I calculated the volume per atom, density and density of states near the Fermi level for 10 crystals that contain silicon with r2SCAN, using VASP 6.6.1, and put the results in the table below.

| crystal | volume per atom (Å³) | density (g/cm³) | DOS within 0.2 eV of the Fermi level (states/eV per atom) |
|---|---|---|---|
| TiSi (CsCl type) | 14.929 | 4.22 | 1.437 |
| SiSn2 (Imma) | 29.621 | 4.96 | 0.058 |
| NiPd2Si6 (I4/mmm) | 14.967 | 5.42 | 0.298 |
| NiSi (rock salt) | 13.012 | 5.54 | 0.557 |
| TiNbSi3Ge (C2) | 14.707 | 5.60 | 0.260 |
| WSi3C4 (P3m1) | 10.957 | 5.99 | 0.261 |
| NiPtSi4 (R-3m) | 14.588 | 6.95 | 0.307 |
| NiPtSi2 (P4mm) | 13.068 | 9.85 | 0.235 |
| Ta3Si2Ge4 (C2) | 15.496 | 10.59 | 0.360 |
| HfW3Si5 (Cm) | 14.822 | 10.83 | 0.334 |

I don't see any clear relation between the density and the volume per atom in this table. Keep in mind that density is just mean atomic mass over volume per atom. If you use u and Å³, a factor of 1.6605 turns the result into g/cm³. The largest volume per atom here belongs to SiSn2, at 29.621 Å³. The smallest volume per atom belongs to WSi3C4, at 10.957 Å³.